Here we collect 7 crystals of space group Pmm2 that contain tin. For each one the table gives the minimum optical phonon frequency and mean nearest-neighbour distance, calculated with PBE using VASP 6.6.1.

| crystal | min. optical phonon at Γ (cm⁻¹) | mean nearest-neighbour distance (Å) |
|---|---|---|
| ZrSnPb2O6 | −73.38 | 2.1483 |
| SiSn | 43.75 | 2.5486 |
| SnPbTeS | −54.36 | 2.9434 |
| PbSnS2 | −92.28 | 2.8578 |
| ZrAl2Sn | 46.20 | 2.9691 |
| CuAg5Sn2 | 51.01 | 2.9190 |
| Sr2TiSnO6 | −155.06 | 2.1089 |

Crystals with a higher minimum optical phonon frequency tend to have a larger mean nearest-neighbour distance as well, though not in every case. An example that breaks the pattern: ZrSnPb2O6 (minimum optical phonon frequency −73.38 cm⁻¹, mean nearest-neighbour distance 2.1483 Å) and PbSnS2 (minimum optical phonon frequency −92.28 cm⁻¹, mean nearest-neighbour distance 2.8578 Å). Although the minimum optical phonon frequency of ZrSnPb2O6 is higher, its mean nearest-neighbour distance is smaller. Taking only the 3 crystals that contain lead, the mean minimum optical phonon frequency comes to −73.34 cm⁻¹. The rest of the table gives −3.53 cm⁻¹. The minimum optical phonon frequency ranges from −155.06 cm⁻¹ for Sr2TiSnO6 up to 51.01 cm⁻¹ for CuAg5Sn2. A word on reading the table: frequencies listed as negative are really imaginary. Their presence tells us that this form of the structure is not stable.